Defect formation energy, gap between filled and empty levels and maximum shift of a host atom of point defects in crystals that contain selenium

This screening covered 12 point defects in crystals that contain selenium. Their defect formation energy, gap between filled and empty levels and maximum shift of a host atom were computed with r2SCAN+D4 in the unnamed plane-wave code and are collected in the table.

```
crystal,crystal structure,defect,defect formation energy (eV),gap between filled and empty levels (eV),max. shift of a host atom (Å)
InCuSe2,P-4m2,"O interstitial, cell of 33 atoms",-0.07,0.10,0.5
GaIn3TeSe3,P3m1,"In-on-Ga antisite, cell of 32 atoms",0.05,0.86,0.2
Zn2Cd2SeS3,P3m1,"Cd-on-Zn antisite (site 3 of 4), cell of 48 atoms",0.16,1.37,0.2
Zn3Hg2SeS4,R3m,"Se-on-S antisite (next to 1 Hg and 3 Zn), cell of 30 atoms",0.21,0.72,0.1
Cd2SeS,I-42d,"He interstitial, cell of 41 atoms",0.44,1.34,0.1
Cd5SeS4,R3m,"S interstitial, cell of 31 atoms",1.37,0.94,1.4
Zn3Cd2SeS4,R3m,"Se interstitial, cell of 41 atoms",1.99,1.36,1.2
In4Te2SeS,P3m1,"Te vacancy (site 1 of 2), cell of 31 atoms",2.11,0.51,0.3
Ga8Se5S3,P3m1,"Cu interstitial, cell of 49 atoms",2.20,0.00,0.2
ZnCd5Se3S3,P3m1,"Se vacancy (site 2 of 3), cell of 47 atoms",2.92,1.29,0.8
Zn3Ga2Se6,R3,"Zn vacancy, cell of 43 atoms",2.99,0.93,1.0
Zn4SeS3,P-43m,"Se vacancy, cell of 31 atoms",3.96,2.52,0.4
```

Of all the crystals in the table, the Se vacancy in Zn4SeS3 has the largest gap between filled and empty levels (2.52 eV) and the Cu interstitial in Ga8Se5S3 has the smallest gap between filled and empty levels (0.00 eV). No clear relation between defect formation energy and gap between filled and empty levels shows up in this table. Averaged over the 6 crystals that contain zinc, the gap between filled and empty levels is 1.36 eV. For the remaining crystals the mean is 0.62 eV.